### Results for the volume per atom and density of crystals that contain arsenic

We calculated the volume per atom and density of 11 crystals that contain arsenic with GFN1-xTB, using tblite, and collected the results in the table below. Unlike the other columns, the mean atomic mass was derived from the formula rather than calculated.

\begin{tabular}{lrrr}
\hline
crystal & volume per atom (Å³) & mean atomic mass (u) & density (g/cm³) \\
\hline
AlGa3As3P (Cm) & 23.0 & 61 & 4.432 \\
Al2GaIn3As6 (P3m1) & 24.7 & 76 & 5.144 \\
Al12SbAs2P9 (Cm) & 21.7 & 36 & 2.789 \\
AlGa7As5P3 (Cm) & 23.1 & 61 & 4.414 \\
AlGa3As2P2 (Pmm2) & 22.7 & 56 & 4.091 \\
Al3InAs3P (Pm) & 22.6 & 56 & 4.150 \\
B5SbAs3P (R3m) & 13.5 & 43 & 5.310 \\
AlB3As4 (C2/m) & 15.1 & 45 & 4.931 \\
Al3In5AsP7 (Cm) & 24.4 & 59 & 4.032 \\
Al6SbAs2P3 (Pm) & 21.9 & 44 & 3.326 \\
AlIn3AsP3 (P3m1) & 25.3 & 67 & 4.417 \\
\hline
\end{tabular}

The data showed a general tendency for the volume per atom to be larger where the mean atomic mass was higher. The tendency did not hold for AlGa3As3P compared with Al3In5AsP7: with a higher mean atomic mass (61 u against 59 u), AlGa3As3P had a smaller volume per atom, 23.0 Å³ against 24.4 Å³. Grouping the crystals showed a mean volume per atom of 24.2 Å³ for the 4 that contain indium, against 20.1 Å³ for all others.